The table lists the mean nearest-neighbour distance, formation energy and band gap of 11 crystals of space group I-4m2, calculated with r2SCAN in GPAW 26.7.0. No calculation is needed for the mean atomic mass, which follows from the formula.

```
crystal      mean nearest-neighbour distance (Å)  formation energy (eV/atom)  mean atomic mass (u)  band gap (eV)
GeBi2Te2Se2                                2.918                       −0.12                129.10           0.00
Al3SbAs2                                   2.510                       −0.48                 58.76           1.52
In3SbAs2                                   2.685                       −0.32                102.68           0.00
GeBiSbTe4                                  3.020                       −0.01                130.54           0.00
TlAuSe2                                    2.723                       −0.01                139.82           0.00
TaMoN                                      2.135                       −0.72                 96.97           0.00
AlIn2PN2                                   2.133                       −0.42                 52.60           0.00
Ga3SbAs2                                   2.506                       −0.35                 80.13           0.50
Ga3BiP2                                    2.458                       −0.25                 80.02           0.19
NbWO4                                      1.987                       −2.33                 56.79           0.00
SiSn                                       2.765                        0.46                 73.40           0.00
```

Sorting by formation energy shows a tendency: a higher formation energy is usually paired with a larger mean nearest-neighbour distance. The tendency does not hold for Ga3BiP2 and Al3SbAs2. Although Ga3BiP2 has the higher formation energy, −0.25 eV/atom against −0.48 eV/atom, its mean nearest-neighbour distance of 2.458 Å is smaller than the 2.510 Å of Al3SbAs2.